Calculations with SevenNet-l3i5+D3(BJ) in SevenNet gave the density and volume per atom of 11 crystals that contain fluorine, which are listed here. No calculation is involved in the mean atomic mass, which is determined by the formula.

| crystal | mean atomic mass (u) | density (g/cm³) | volume per atom (Å³) |
|---|---|---|---|
| Sr2SnPbF8 (P4mm) | 54.4 | 5.5 | 16.50 |
| SrSbSe2F (P4/nmm) | 77.3 | 5.4 | 23.66 |
| CuSbBr2F2 (Pmn2_1) | 63.9 | 5.4 | 19.69 |
| BaGaBO3F2 (P6_3/m) | 38.0 | 5.0 | 12.66 |
| AsF5 (I4/m) | 28.3 | 3.4 | 14.00 |
| Na2CrNiF7 (Imma) | 26.3 | 3.4 | 12.68 |
| SrBiS2F (P4/nmm) | 75.9 | 5.6 | 22.51 |
| Y2ScInF12 (I-42m) | 35.3 | 3.0 | 19.26 |
| KNaCoF4 (I4mm) | 28.1 | 3.2 | 14.42 |
| KMgF3 (cubic perovskite) | 24.1 | 3.1 | 12.94 |
| BaSrIClF2 (Pm) | 70.9 | 4.7 | 25.15 |

The largest volume per atom in the table belongs to BaSrIClF2, at 25.15 Å³. The smallest volume per atom belongs to BaGaBO3F2, at 12.66 Å³. The volume per atom and the mean atomic mass generally rise together across the table. The tendency does not hold for KNaCoF4 and BaGaBO3F2. Although KNaCoF4 has the larger volume per atom, 14.42 Å³ compared with 12.66 Å³, its mean atomic mass of 28.1 u is lower than the 38.0 u of BaGaBO3F2.